The following table summarises calculated net spin moments per atom for 13 crystals of three elements, obtained with PBE in CP2K 2026.2. Structural relaxation had been carried out with rev-vdW-DF2 before the properties were calculated. The mean atomic mass given in the table is not a calculated result but follows directly from the chemical formula.

```
crystal,net moment per atom (μB),mean atomic mass (u)
NbMnI6 (P-31m),0.50,114
NbMnCl6 (P-31m),0.50,45
TaCrSe4 (Pmn2_1),0.47,91
NbCrSe4 (P2/m),0.42,77
NiWO4 (Cmmm),0.29,51
ReSnSe4 (P2/m),0.17,103
NbVSe4 (P-6m2),0.16,77
ReWS4 (P-6m2),0.10,83
TiReTe4 (P-6m2),0.04,124
Ti2I3Cl3 (Amm2),0.03,73
MoPF (P-6m2),0.00,49
MnBiO3 (P4mm),0.00,62
RuAsBr (P-6m2),0.00,85
```

Within this set, the net spin moment per atom of a crystal gives little indication of its mean atomic mass.